We calculated the electron affinity, minimum direct gap and ionisation energy of 8 films that contain titanium with LDA+U in SIESTA 5.4.2 and give the results in the table. All structures used here come from an earlier relaxation with PBEsol.

```
crystal	crystal structure	film	electron affinity (eV)	minimum direct gap (eV)	ionisation energy (eV)
Sr2ZrTiO6(100)	I4/m	5.6 Å	1.405	4.0	5.341
Sr2HfTiO6(100)	I4/m	5.6 Å	1.430	3.9	5.320
HfTiO4(001)	P2_1	10.2 Å	1.474	2.9	4.376
MgTi2O5(001)	Cmcm	5.0 Å	2.999	3.4	6.072
ZrTiO4(100)	Pmma	5.8 Å	4.069	3.0	6.592
TiO2(001)	Pbcn	7.3 Å	4.285	2.4	6.684
TiGeO4(010)	Cmmm	16.1 Å	6.464	1.3	7.756
TiSiO4(100)	Cmmm	9.4 Å	6.869	1.0	7.854
```

The ionisation energy and the electron affinity tend to go together. A higher ionisation energy usually comes with a larger electron affinity. Compare Sr2ZrTiO6(100) and HfTiO4(001): the ionisation energy is 5.341 eV for Sr2ZrTiO6(100) and 4.376 eV for HfTiO4(001), while the electron affinity is 1.405 eV and 1.474 eV. So here the higher ionisation energy goes with the smaller electron affinity. The ionisation energy ranges from 4.376 eV for HfTiO4(001) up to 7.854 eV for TiSiO4(100).